For 10 crystals of space group P4/nbm, the band gap, formation energy and lattice parameter a were calculated with PBEsol using the unnamed plane-wave code. The results are given in the table below.

| crystal | band gap (eV) | formation energy (eV/atom) | a (Å) |
|---|---|---|---|
| LaScAl2O6 | 2.8 | -3.2488 | 5.23 |
| YNbO4 | 3.6 | -3.2369 | 5.32 |
| LaTiAl2O6 | 0.0 | -2.9526 | 5.20 |
| ZrGeO4 | 3.6 | -2.6123 | 5.12 |
| BiVO4 | 1.3 | -1.9644 | 5.59 |
| SrCaRu2O6 | 0.0 | -1.8605 | 5.42 |
| CsErS4 | 0.0 | -1.2615 | 5.83 |
| CsErSe4 | 0.0 | -1.1540 | 6.13 |
| GaInSe2 | 0.0 | -0.3942 | 7.78 |
| NiPdB | 0.0 | -0.1998 | 5.18 |

When the crystals were compared pairwise, the one with the higher formation energy usually had the smaller band gap. An exception was BiVO4, whose formation energy of -1.9644 eV/atom exceeded the -2.9526 eV/atom of LaTiAl2O6, while its band gap of 1.3 eV was larger than the 0.0 eV of LaTiAl2O6. Averaged over the 6 crystals that contain oxygen, the formation energy was -2.6459 eV/atom, whereas the average over the rest was -0.7524 eV/atom. The formation energy ranged from -3.2488 eV/atom for LaScAl2O6 to -0.1998 eV/atom for NiPdB.

These calculations did not establish whether every crystal listed can be synthesised. Some are known only as hypothetical structures.